This table contains calculated values of formation energy and mean nearest-neighbour distance for 17 crystals of three elements. All calculations were done in Quantum ESPRESSO 7.5 using PBEsol.

| crystal | structure | formation energy (eV/atom) | mean nearest-neighbour distance (Å) |
|---|---|---|---|
| Li3VO4 | I-42m | -2.40 | 1.81 |
| Al5CuO8 | Pmna | -2.69 | 1.85 |
| Al5InN6 | P3m1 | -1.19 | 1.91 |
| Sc2AlN3 | Cmc2_1 | -1.74 | 1.96 |
| PbGeO3 | cubic perovskite | -1.43 | 2.08 |
| BaGeO3 | P6_3mc | -2.26 | 2.09 |
| Sr2Ir2O5 | P4/mmm | -1.53 | 2.14 |
| Ga6AsP5 | Cm | -0.39 | 2.36 |
| CdZnS2 | Pm | -0.70 | 2.38 |
| Al8Cu3Rh | C2 | -0.31 | 2.49 |
| Zn5Te3Se2 | R3m | -0.47 | 2.52 |
| ZrRuAs | P-62m | -0.90 | 2.59 |
| MgPbSe2 | P3m1 | -0.71 | 2.66 |
| InPt4Sb | C2/m | -0.24 | 2.67 |
| Al10NiW | P312 | -0.08 | 2.73 |
| ZrVRe | Imma | -0.36 | 2.74 |
| CaCd2Sb2 | P-3m1 | -0.46 | 2.93 |

There is a tendency for the mean nearest-neighbour distance to be larger in crystals whose formation energy is higher. This does not hold for Ga6AsP5 and ZrRuAs: Ga6AsP5 has the higher formation energy of the two, -0.39 eV/atom compared with -0.90 eV/atom, while its mean nearest-neighbour distance of 2.36 Å is smaller than the 2.59 Å of ZrRuAs. The same kind of exception occurs for Al5InN6 and BaGeO3. Although Al5InN6 has the higher formation energy of the two (-1.19 eV/atom against -2.26 eV/atom), its mean nearest-neighbour distance is smaller: 1.91 Å against 2.09 Å.